Here we look at 6 crystals of space group P6_3/mmc. Their effective hole mass, density and minimum optical phonon frequency were calculated in VASP 6.6.1 with r2SCAN+rVV10, and the table below shows the results. Unlike the other columns, the mean atomic mass was not calculated but simply follows from the formula of each crystal.

```
crystal,hole mass (mₑ),density (g/cm³),min. optical phonon at Γ (cm⁻¹),mean atomic mass (u)
KMgBO3,1.276,3.12,139,20.4
RbMgBO3,1.441,4.06,94,28.1
MoS2,0.733,4.91,32,53.4
WS2,0.654,7.60,25,82.7
MoSe2,0.924,6.79,25,84.6
InTe,0.185,5.58,16,121.2
```

Of all the crystals here, RbMgBO3 has the largest effective hole mass (1.441 mₑ), while InTe has the smallest (0.185 mₑ). On the whole, the minimum optical phonon frequency rises along with the effective hole mass: where the effective hole mass is larger, the minimum optical phonon frequency is usually higher too. Contrary to this tendency, RbMgBO3 has a larger effective hole mass than KMgBO3 (1.441 mₑ against 1.276 mₑ), while its minimum optical phonon frequency is lower (94 cm⁻¹ against 139 cm⁻¹).